Calculations with PET-OMat-S in UPET give the change in volume per atom and substitution energy of 14 scandium-doped crystals, collected in the table.

```json
[
  {"crystal": "ZrHf3O8", "crystal structure": "Amm2", "defect": "Sc-doped, cell of 24 atoms", "change in volume (%)": 0.41, "substitution energy (eV)": 2.8},
  {"crystal": "CaClF", "crystal structure": "P6_3/mmc", "defect": "Sc-doped, cell of 24 atoms", "change in volume (%)": 1.05, "substitution energy (eV)": 1.8},
  {"crystal": "CaAl2O4", "crystal structure": "P2_1/m", "defect": "Sc-doped, cell of 28 atoms", "change in volume (%)": -1.76, "substitution energy (eV)": 1.4},
  {"crystal": "TiC", "crystal structure": "rock salt", "defect": "Sc-doped, cell of 32 atoms", "change in volume (%)": 1.35, "substitution energy (eV)": 1.2},
  {"crystal": "ZrHfC2", "crystal structure": "P4/mmm", "defect": "Sc-doped, cell of 32 atoms", "change in volume (%)": -0.23, "substitution energy (eV)": 1.0},
  {"crystal": "Ti", "crystal structure": "P6/mmm", "defect": "Sc-doped, cell of 36 atoms", "change in volume (%)": 0.80, "substitution energy (eV)": 0.3},
  {"crystal": "Hf2Cu", "crystal structure": "I4/mmm", "defect": "Sc-doped, cell of 27 atoms", "change in volume (%)": 0.11, "substitution energy (eV)": 0.2},
  {"crystal": "NbCo4Mo", "crystal structure": "F-43m", "defect": "Sc-doped, cell of 24 atoms", "change in volume (%)": 0.71, "substitution energy (eV)": -0.1},
  {"crystal": "Zr4H7O", "crystal structure": "P-43m", "defect": "Sc-doped, cell of 24 atoms", "change in volume (%)": -0.35, "substitution energy (eV)": -0.5},
  {"crystal": "ZnTe", "crystal structure": "wurtzite", "defect": "Sc-doped, cell of 36 atoms", "change in volume (%)": 1.47, "substitution energy (eV)": -0.6},
  {"crystal": "ZrHfTiN3", "crystal structure": "P3m1", "defect": "Sc-doped, cell of 24 atoms", "change in volume (%)": -0.53, "substitution energy (eV)": -0.6},
  {"crystal": "NbSiC2", "crystal structure": "P6_3mc", "defect": "Sc-doped, cell of 32 atoms", "change in volume (%)": 0.69, "substitution energy (eV)": -0.6},
  {"crystal": "Ni", "crystal structure": "fcc", "defect": "Sc-doped, cell of 27 atoms", "change in volume (%)": 2.44, "substitution energy (eV)": -1.0},
  {"crystal": "InRu", "crystal structure": "CsCl type", "defect": "Sc-doped, cell of 32 atoms", "change in volume (%)": -0.08, "substitution energy (eV)": -1.7}
]
```

The substitution energy spans from -1.7 eV for Sc-doped InRu to 2.8 eV for Sc-doped ZrHf3O8. The change in volume per atom varies without a discernible dependence on the substitution energy. The mean substitution energy is 1.2 eV among the 3 crystals that contain oxygen and 0.0 eV among the others. Defect energies are referenced to the pure elements as reservoirs for exchanged atoms, and all defects are neutral.